**Calculated formation energy and band gap of crystals of space group R3c that contain sulfur**

This memo reports the formation energy and band gap of 9 crystals of space group R3c that contain sulfur. All values were calculated with PBE using GPAW.

| crystal | formation energy (eV/atom) | band gap (eV) |
|---|---|---|
| MnGeS3 | -0.3346 | 0.000 |
| LiNbS3 | -0.9455 | 0.828 |
| ZnSnS3 | -0.4029 | 0.324 |
| AlGaS3 | -0.7771 | 1.387 |
| ScGaS3 | -1.1790 | 1.457 |
| AlInS3 | -0.7617 | 1.390 |
| ZnGeS3 | -0.2710 | 0.000 |
| ZnSiS3 | -0.3977 | 0.364 |
| AgOsS3 | 0.0459 | 0.000 |

Substituting one element by its heavier group neighbours does not change the band gap monotonically (ZnSiS3 0.364 eV, ZnGeS3 0.000 eV, ZnSnS3 0.324 eV). The formation energy tends to decrease as the band gap increases. Crystals whose band gap is larger mostly show a lower formation energy. One exception is AlInS3, compared with LiNbS3. Although the band gap of AlInS3 is larger (1.390 eV against 0.828 eV), its formation energy (-0.7617 eV/atom) is higher than that of LiNbS3 (-0.9455 eV/atom). For the 3 crystals in the table that contain zinc, the mean band gap amounts to 0.229 eV. The remaining crystals average 0.844 eV.